## Debye temperature, bulk modulus, maximum zone-centre phonon frequency without LO shift and elastic constant C33 of crystals of space group R3m

The table lists the Debye temperature, bulk modulus, maximum zone-centre phonon frequency without LO shift and elastic constant C33 of 9 crystals of space group R3m, calculated with MACE-MPA-0 in MACE.

| crystal | elastic Debye temperature (K) | bulk modulus (GPa) | max. phonon at Γ, no LO shift (cm⁻¹) | C33 (GPa) |
|---|---|---|---|---|
| Si9Ge | 517 | 84.42 | 418.00 | 170.58 |
| Co2Ni2IrSi10 | 427 | 179.59 | 358.98 | 283.13 |
| TiNb2Co7Mo3 | 411 | 187.60 | 276.62 | 328.16 |
| TiTaNb2Co8 | 393 | 221.27 | 336.66 | 333.54 |
| AlNiCu2 | 389 | 133.69 | 317.61 | 258.20 |
| ZrNbSiN | 367 | 123.29 | 377.76 | 115.53 |
| InBSbAs | 224 | 56.11 | 466.13 | 101.04 |
| In4SbP2N | 216 | 61.48 | 516.40 | 109.17 |
| Li2Ag | 196 | 30.24 | 323.31 | 55.68 |

In most pairs of crystals, the one with the higher elastic constant C33 also has the higher bulk modulus. Compare Si9Ge with ZrNbSiN: Si9Ge has the higher elastic constant C33 (170.58 GPa versus 115.53 GPa) but the lower bulk modulus (84.42 GPa versus 123.29 GPa). Of all entries, TiTaNb2Co8 reaches the highest elastic constant C33 (333.54 GPa), while Li2Ag stays at the lowest (55.68 GPa).